What follows is a table of 7 point defects in crystals that contain barium. The distance to the site's neighbours and change in volume per atom in it were calculated at the PET-OMat-S+D3(BJ) level with UPET.

| crystal | crystal structure | defect | mean distance to neighbours (Å) | change in volume (%) |
|---|---|---|---|---|
| Ba3HfTi2O9 | Pmm2 | K-doped, cell of 30 atoms | 2.917 | -0.53 |
| Ba2LaTaO6 | C2/m | Ag-doped, cell of 40 atoms | 2.670 | -0.64 |
| BaSi2 | Pnma | Br-doped, cell of 24 atoms | 3.211 | 1.26 |
| Ba2HfTiO6 | Amm2 | 8.33% N | 2.078 | 0.79 |
| Ba2AgAuBi2 | P-6m2 | Mg-doped, cell of 24 atoms | 2.936 | -0.33 |
| Ba3Ti2SnO9 | Cmm2 | 5.56% N | 2.091 | 0.70 |
| BaCa2SbN | P4/mmm | 12.5% O | 2.583 | -0.21 |

The largest change in volume per atom in the table belongs to Br-doped BaSi2 (1.26 %). The smallest belongs to Ag-doped Ba2LaTaO6 (-0.64 %). There is no clear trend linking change in volume per atom and distance to the site's neighbours among the entries here.